For 7 crystals that contain arsenic, we calculate the minimum direct gaps with WC, running the calculations in Quantum ESPRESSO 7.5, and collect the results in the table below. All calculations start from crystal structures that PBEsol has already relaxed. The mean atomic mass is simple arithmetic on the formula, not an output of the calculations.

| crystal | structure | mean atomic mass (u) | minimum direct gap (eV) |
|---|---|---|---|
| NaMgAs | P4/nmm | 40.7 | 1.005 |
| Al2SbAs | P-4m2 | 62.7 | 0.607 |
| Ga3As2P | P3m1 | 65.0 | 0.690 |
| TaAsO4 | Pmn2_1 | 53.3 | 2.209 |
| Al2AsP | P-4m2 | 40.0 | 1.313 |
| SrAs2O6 | P-31m | 37.1 | 3.756 |
| Al4Ga2As5P | Cm | 54.4 | 1.007 |

The largest minimum direct gap belongs to SrAs2O6 (3.756 eV) and the smallest to Al2SbAs (0.607 eV). Sort the crystals by mean atomic mass, and their minimum direct gaps mostly run the other way. The trend does not hold for Ga3As2P and Al2SbAs. The mean atomic mass of Ga3As2P (65.0 u) exceeds that of Al2SbAs (62.7 u), while the minimum direct gap of Ga3As2P (0.690 eV) is larger than the 0.607 eV of Al2SbAs. The mean minimum direct gap reaches 0.976 eV in the 3 crystals that contain aluminium and 1.915 eV in the remaining crystals.